Using VASP with TPSS, I obtained density and mean nearest-neighbour distance for 8 crystals that contain platinum. These are listed in the table.

| crystal | structure | density (g/cm³) | mean nearest-neighbour distance (Å) |
|---|---|---|---|
| NiPtSi2 | P2_1 | 9.523 | 2.3440 |
| PtRh | P4/mmm | 17.012 | 2.7385 |
| AgPt | R-3m | 15.769 | 2.7989 |
| Hf3Pt | Pm-3n | 15.713 | 2.7616 |
| ZnPt3 | Cu3Au type | 18.267 | 2.7550 |
| PtGe2 | fluorite | 10.194 | 2.6210 |
| Nb3Pt | Pm-3n | 11.273 | 2.6702 |
| PtSi2 | fluorite | 8.641 | 2.5029 |

The largest value of density in this set, 18.267 g/cm³, is that of ZnPt3. The smallest, 8.641 g/cm³, is that of PtSi2. As a rule, the mean nearest-neighbour distance is larger where the density is higher, though not in every case. This does not hold for PtRh and Hf3Pt. Although PtRh has the higher density (17.012 g/cm³ against 15.713 g/cm³), its mean nearest-neighbour distance of 2.7385 Å is smaller than that of Hf3Pt, 2.7616 Å.